Table of density, elastic constant C11 and shear modulus: crystals that contain lead

The table lists the density, elastic constant C11 and shear modulus of 6 crystals that contain lead, calculated with PBE+D3(BJ) in VASP.

| crystal | structure | density (g/cm³) | C11 (GPa) | shear modulus (GPa) |
|---|---|---|---|---|
| SnPbBr6 | R3 | 4.902 | 22 | 5.35 |
| CdPbI4 | R-3m | 5.960 | 30 | 7.19 |
| CdPbTe2 | R3m | 6.350 | 36 | 5.68 |
| MgPbO2 | P4mm | 6.521 | 120 | 17.56 |
| La3Pb | Cu3Au type | 8.284 | 67 | 24.58 |
| PbO | P4/nmm | 9.163 | 65 | 11.52 |

PbO has the highest density, 9.163 g/cm³, while SnPbBr6 has the lowest, 4.902 g/cm³. Crystals with a higher density mostly have a higher shear modulus as well. The tendency fails for CdPbTe2 and CdPbI4. Although CdPbTe2 has the higher density, 6.350 g/cm³ against 5.960 g/cm³, its shear modulus of 5.68 GPa is lower than the 7.19 GPa of CdPbI4.